Oxygen interstitials: maximum shift of a host atom and density of states near the Fermi level

The following table gathers 7 oxygen interstitials. For each of them, the maximum shift of a host atom and density of states near the Fermi level were obtained by calculation with PBE in GPAW.

| crystal | crystal structure | defect | max. shift of a host atom (Å) | DOS within 0.4 eV of the Fermi level (states/eV per atom) |
|---|---|---|---|---|
| Si4Ge3C | P-43m | O interstitial, cell of 33 atoms | 0.65 | 0.1 |
| GeSn | R-3m | O interstitial, cell of 29 atoms | 0.49 | 0.1 |
| HfTi2C3 | P-3m1 | O interstitial, cell of 25 atoms | 0.23 | 0.2 |
| HfB2 | P6/mmm | O interstitial, cell of 25 atoms | 0.17 | 0.1 |
| Cu | fcc | O interstitial, cell of 28 atoms | 0.17 | 0.3 |
| Al | fcc | O interstitial, cell of 28 atoms | 0.14 | 0.4 |
| Ge | Pm-3m | O interstitial, cell of 33 atoms | 0.10 | 0.5 |

As a broad tendency, the crystals with the higher density of states near the Fermi level are those with the smaller maximum shift of a host atom, but the tendency admits exceptions. Exceptions exist, and the O interstitial in HfTi2C3 and the O interstitial in HfB2 provide one. Although the O interstitial in HfTi2C3 has the higher density of states near the Fermi level of the two, 0.2 states/eV per atom against 0.1 states/eV per atom, its maximum shift of a host atom of 0.23 Å is larger than that of the O interstitial in HfB2, 0.17 Å. Of all the crystals in the table, the O interstitial in Si4Ge3C has the largest maximum shift of a host atom, 0.65 Å, and the O interstitial in Ge the smallest, 0.10 Å.